# The lattice parameter a and Young's modulus of crystals of space group P4/mmm that contain fluorine

For 9 crystals of space group P4/mmm that contain fluorine I calculated the lattice parameter a and Young's modulus with PBE, using Quantum ESPRESSO 7.5, and the following table sets out the results.

```
crystal   a (Å)  Young's modulus (GPa)
YHF2     4.3664                  65.29
ScH2F    3.9026                  69.43
BaSrF4   4.2772                  69.78
SrCaF4   4.0129                  86.32
CuSnPF   3.9774                  89.80
CuPbPF   4.1291                  67.69
InH2F    3.7960                  68.08
CuGePF   3.7054                 108.71
CsPbIF2  5.0576                  26.76
```

Of the crystals in the table, CuGePF has the highest Young's modulus (108.71 GPa) and CsPbIF2 the lowest (26.76 GPa). On the whole, crystals with a larger lattice parameter a have a lower Young's modulus, though the rule is not strict. Not every pair fits. For SrCaF4 and InH2F the lattice parameter a is 4.0129 Å and 3.7960 Å, the Young's modulus 86.32 GPa and 68.08 GPa, so SrCaF4 has the higher Young's modulus in spite of its larger lattice parameter a. The 3 crystals that contain phosphorus have a mean Young's modulus of 88.73 GPa, the others one of 64.28 GPa. I find a fall in Young's modulus at each step of CuGePF 108.71 GPa, CuSnPF 89.80 GPa, CuPbPF 67.69 GPa, where one element is replaced by the one below it in the group.